Table of density and static permittivity for crystals of space group Amm2

For 10 crystals of space group Amm2, the density and static permittivity given below were calculated with PBEsol using Quantum ESPRESSO.

| crystal | density (g/cm³) | static relative permittivity |
|---|---|---|
| K5PS4Cl2 | 1.964 | 6.3 |
| Mg4H7F | 1.671 | 9.7 |
| AlGaB2N4 | 4.405 | 10.5 |
| Li5PS4Cl2 | 2.029 | 10.7 |
| Al2Ga2AsP3 | 3.595 | 12.0 |
| AlGa3P4 | 3.698 | 12.2 |
| HfSi3C4 | 5.516 | 14.1 |
| TiSi3C4 | 3.411 | 15.3 |
| Ba2TiSnO6 | 6.606 | 25.2 |
| BaTi2PbO6 | 7.017 | 103.8 |

Crystals with a higher static permittivity generally have a higher density. TiSi3C4 departs from this: its static permittivity is higher than that of AlGaB2N4 (15.3 against 10.5), yet its density is lower (3.411 g/cm³ against 4.405 g/cm³). BaTi2PbO6 has the highest static permittivity in the table, at 103.8, and K5PS4Cl2 the lowest, at 6.3.